The table lists Debye temperature, shear modulus, elastic constant C11 and formation energy for 13 crystals of space group P3m1, calculated at the MACE-MPA-0 level with MACE.

```
crystal,elastic Debye temperature (K),shear modulus (GPa),C11 (GPa),formation energy (eV/atom)
MnSnSbN,141.29,8.1,65.4,0.24
In6SbAs5,200.81,18.9,80.0,-0.21
InBP2,298.09,23.4,84.0,0.16
HgSiSbN,155.87,11.5,85.5,0.34
InCuAg2,186.97,19.2,87.2,0.11
NiAuSnSb,215.74,31.2,127.2,-0.21
Mg4HfGeO8,389.62,33.5,139.9,-2.68
Al6AsP2N3,508.45,43.9,156.8,-0.75
Al3AsP2,458.17,41.1,157.2,-0.58
MgSnN2,450.36,53.4,201.4,-0.30
Al2CS,613.62,55.7,234.5,-0.55
AlGaInN3,543.06,80.7,292.0,-0.56
CoNiRu2,488.10,123.7,433.6,0.12
```

A higher Debye temperature generally goes with a lower formation energy across these crystals. Compare Al2CS with Mg4HfGeO8: the Debye temperature is 613.62 K against 389.62 K, while the formation energy is −0.55 eV/atom against −2.68 eV/atom, so the formation energy of Al2CS is higher despite its higher Debye temperature. CoNiRu2 and In6SbAs5 likewise break the trend. The Debye temperature of CoNiRu2 is higher, at 488.10 K compared with 200.81 K, whereas its formation energy is higher: 0.12 eV/atom against −0.21 eV/atom for In6SbAs5.